Band gaps across crystals of three elements

This table gives calculated band gaps for 7 crystals of three elements. The calculations used PBE and were run in PySCF. Relaxation of the structures was done separately, with PBEsol. The mean atomic mass is set by the formula alone, not by the calculations.

```
crystal    structure  mean atomic mass (u)  band gap (eV)
TiSi3C4         P3m1                  22.5            0.9
La2TeO2       I4/mmm                  87.5            2.0
TaNbC           P3m1                  95.3            0.0
Cd5Te3Se2      I-4m2                 110.3            0.5
Pb4SeS3        Pm-3m                 125.5            0.2
Hg4Se3S        P-43m                 133.9            0.0
Ta2Pt6Si         P-6                 173.4            0.0
```

As a rule, a higher mean atomic mass comes with a smaller band gap here, with some exceptions. Compare Pb4SeS3 and TaNbC. The mean atomic mass is 125.5 u for Pb4SeS3 and 95.3 u for TaNbC, so Pb4SeS3 has the higher mean atomic mass. Still, its band gap of 0.2 eV is larger than the 0.0 eV of TaNbC.

With PBE, band gaps usually come out smaller than in measurements.